# Crystals that contain manganese and their net spin moment per atom and Fermi velocity

This covers 11 crystals that contain manganese. For each one the table gives net spin moment per atom and Fermi velocity, calculated with PBE in CP2K.

| crystal | structure | net moment per atom (μB) | mean Fermi velocity (×10⁵ m/s) |
|---|---|---|---|
| MnPd | R-3m | 2.13 | 5.07 |
| MnAuSn | half-Heusler | 1.38 | 8.32 |
| MnCdO2 | R-3m | 1.24 | 2.35 |
| MnCdO2 | R3m | 1.22 | 2.49 |
| MnGaPt2 | Heusler | 1.06 | 6.48 |
| MnHgPI | P3m1 | 0.75 | 2.61 |
| MgMnAs2 | R3m | 0.75 | 4.56 |
| MnZn3 | Cu3Au type | 0.74 | 5.46 |
| TaMnH | Amm2 | 0.49 | 5.02 |
| NbMn | Cmmm | 0.45 | 4.09 |
| Mn3Ni | Cu3Au type | 0.39 | 3.30 |

MnCdO2 (R-3m) has the lowest Fermi velocity here, 2.35 ×10⁵ m/s. At the other end is MnAuSn, with 8.32 ×10⁵ m/s. I looked for a relation between net spin moment per atom and Fermi velocity. In this table there isn't a clear one. A similar net spin moment per atom doesn't mean a similar Fermi velocity. MnHgPI has 0.75 μB and MnZn3 has 0.74 μB, yet their Fermi velocities are 2.61 ×10⁵ m/s and 5.46 ×10⁵ m/s.